### Calculated surface energy and mean nearest-neighbour distance for films that contain gallium

The surface energy and mean nearest-neighbour distance of 11 films that contain gallium were calculated with PET-OMAD-S, using UPET, and are collected in the table.

```
crystal             crystal structure    film  surface energy (J/m²)  mean nearest-neighbour distance (Å)
GaAlN2(010)                        Cm   6.3 Å                  2.064                               1.8427
Ga2O3(100)                       C2/m  12.1 Å                  0.547                               1.8667
ScAl2GaN4(110)                   P4mm   8.6 Å                  1.061                               2.0174
GaP(110)                  zinc blende   9.6 Å                  0.881                               2.3332
AlGa2In2P5(11-20)                 R3m   6.0 Å                  0.814                               2.3916
Al3Ga2SbAs4(11-20)                R3m   4.1 Å                  0.573                               2.4320
Ga5Sb3As2(11-20)                  R3m   4.3 Å                  0.460                               2.5081
GaIn3As4(010)                      Cm   4.2 Å                  0.470                               2.5139
GaPd2(001)                       Pnma  15.6 Å                  1.612                               2.5196
GaCuTe2(110)                    I-42d   8.5 Å                  0.364                               2.5360
HfGaRh(10-10)                   P-62m  12.5 Å                  1.990                               2.6061
```

With 2.064 J/m², GaAlN2(010) shows the highest surface energy of the crystals listed, whereas GaCuTe2(110) shows the lowest surface energy, 0.364 J/m². Within the present data, the mean nearest-neighbour distance gives no clear indication of the surface energy. For GaPd2(001) and GaCuTe2(110), the mean nearest-neighbour distance is almost the same (2.5196 Å versus 2.5360 Å), whereas the surface energy differs distinctly (1.612 J/m² versus 0.364 J/m²).